We calculated the volume per atom, effective electron mass and density of 10 crystals of space group P-1 with PBEsol, using Quantum ESPRESSO 7.5, and collected the results in the table. The formula alone determines the mean atomic mass, so that column is not a result of the calculations.

\begin{tabular}{lrrrr}
\hline
crystal & mean atomic mass (u) & volume per atom (Å³) & electron mass (mₑ) & density (g/cm³) \\
\hline
Ca4HfN4 & 43.87 & 16.498 & 0.4 & 4.416 \\
NaV4SbO12 & 30.03 & 14.170 & 3.6 & 3.519 \\
Ag2PbP2O7 & 49.74 & 13.717 & 1.4 & 6.021 \\
WMoO6 & 46.97 & 13.366 & 0.7 & 5.836 \\
Li2W2O7 & 44.87 & 12.350 & 3.3 & 6.033 \\
V2GaBiO8 & 42.38 & 11.459 & 2.0 & 6.142 \\
Ga8GeSnO16 & 38.66 & 11.268 & 0.3 & 5.697 \\
ScTaO4 & 48.32 & 10.776 & 1.5 & 7.446 \\
Zn2PHO5 & 26.97 & 10.764 & 0.4 & 4.161 \\
ScV2GaO8 & 28.71 & 10.058 & 2.4 & 4.740 \\
\hline
\end{tabular}

The density ranges from 3.519 g/cm³ for NaV4SbO12 up to 7.446 g/cm³ for ScTaO4. There is a clear tendency in the table. Crystals whose mean atomic mass is higher usually have a density that is higher. An exception is WMoO6: its mean atomic mass is higher than that of V2GaBiO8 (46.97 u against 42.38 u), yet its density is lower (5.836 g/cm³ against 6.142 g/cm³). Why is WMoO6 less dense than V2GaBiO8 when its atoms are heavier? Density is mean atomic mass divided by volume per atom, and the volume per atom of WMoO6 is 13.366 Å³, compared with 11.459 Å³ for V2GaBiO8. That explains it. Not all of these crystals may be possible to make, and calculations of this kind cannot decide that. Some exist only on paper.